# Calculated distance to the site's neighbours and density of states near the Fermi level of point defects in crystals that contain sulfur

In the table I have put together the distance to the site's neighbours and density of states near the Fermi level of 7 point defects in crystals that contain sulfur. I calculated every value myself in the unnamed plane-wave code at the PBEsol level.

```
crystal,crystal structure,defect,mean distance to neighbours (Å),DOS within 0.4 eV of the Fermi level (states/eV per atom)
ThSiS,I4/mmm,"P-doped, cell of 30 atoms",2.846,0.24
TaWMoS6,–,"Se-doped, sheet, cell of 45 atoms",2.559,0.31
Nb3S4,P6_3/m,"V-doped, cell of 28 atoms",2.531,0.42
TiS,NiAs type,6.25% Se,2.518,0.56
HfWTe3S,–,"16.7% Ta, sheet",2.398,0.52
Co2NiS4,spinel,6.25% As,2.337,0.49
PaSO,half-Heusler,"N-doped, cell of 24 atoms",2.223,1.45
```

I found the largest distance to the site's neighbours for P-doped ThSiS, at 2.846 Å, while the smallest belongs to N-doped PaSO, at 2.223 Å. There is a rough trend in the table. The crystals with a larger distance to the site's neighbours usually have a lower density of states near the Fermi level. For TiS with 6.25% Se and Co2NiS4 with 6.25% As, the relation is reversed. The distance to the site's neighbours of TiS with 6.25% Se is larger (2.518 Å against 2.337 Å), but its density of states near the Fermi level is higher (0.56 states/eV per atom against 0.49 states/eV per atom).